Computed values of volume per atom, Debye temperature, c-axis thermal expansion coefficient at 300 K and elastic constant C11 for crystals of two elements

This table records the volume per atom, Debye temperature, c-axis thermal expansion coefficient at 300 K and elastic constant C11 calculated for 10 crystals of two elements. VASP 6.6.1 was used with PBEsol throughout.

| crystal | volume per atom (Å³) | elastic Debye temperature (K) | c-axis thermal expansion coefficient at 300 K (×10⁻⁶/K) | C11 (GPa) |
|---|---|---|---|---|
| Hg2Pt (P4/mmm) | 21.92 | 174 | 4.1 | 167 |
| PdO (P4_2/mmc) | 12.29 | 305 | 6.3 | 240 |
| Li3In2 (R-3m) | 18.40 | 288 | 26.0 | 84 |
| SiO2 (rutile) | 7.87 | 1170 | 2.0 | 425 |
| TaN (I4_1md) | 10.66 | 630 | 4.0 | 778 |
| PdS (P4_2/mmc) | 18.38 | 230 | 6.7 | 156 |
| Si2Ge (P3m1) | 20.84 | 498 | 3.6 | 173 |
| TaAu (P4/mmm) | 16.96 | 273 | 8.0 | 323 |
| IrRu2 (CdI2 type) | 13.60 | 530 | 6.3 | 716 |
| GeO2 (rutile) | 9.43 | 730 | 2.6 | 296 |

In most cases, a higher Debye temperature went with a smaller c-axis thermal expansion coefficient at 300 K. One counterexample was Li3In2, whose Debye temperature of 288 K was higher than that of Hg2Pt, at 174 K. Its c-axis thermal expansion coefficient at 300 K, 26.0 ×10⁻⁶/K, was nevertheless larger than the 4.1 ×10⁻⁶/K found for Hg2Pt. No crystal in the table had a c-axis thermal expansion coefficient at 300 K above that of Li3In2, which was 26.0 ×10⁻⁶/K, or below that of SiO2, which was 2.0 ×10⁻⁶/K.